The table lists the mean nearest-neighbour distance and bulk modulus of 9 crystals of two elements, calculated with revPBE in ABINIT 10.8.3. Unlike the other columns, the mean atomic mass follows from the formula rather than from the calculations.

| crystal | structure | mean atomic mass (u) | mean nearest-neighbour distance (Å) | bulk modulus (GPa) |
|---|---|---|---|---|
| ZnTe | zinc blende | 96 | 2.70 | 40.1 |
| ZnSe | zinc blende | 72 | 2.51 | 50.4 |
| MgSe | rock salt | 52 | 2.77 | 57.4 |
| MgO | rock salt | 20 | 2.14 | 140.0 |
| Si5C3 | P-43m | 22 | 2.00 | 154.2 |
| AlRh | CsCl type | 65 | 2.61 | 188.5 |
| AlIr | CsCl type | 110 | 2.62 | 227.2 |
| Si3C5 | P-43m | 18 | 1.75 | 232.4 |
| SiC3 | P-4m2 | 16 | 1.70 | 270.1 |

Crystals with a larger mean nearest-neighbour distance mostly have a higher mean atomic mass as well. Compare MgSe and ZnSe. The mean nearest-neighbour distance of MgSe is larger, 2.77 Å against 2.51 Å, yet its mean atomic mass of 52 u is lower than the 72 u of ZnSe.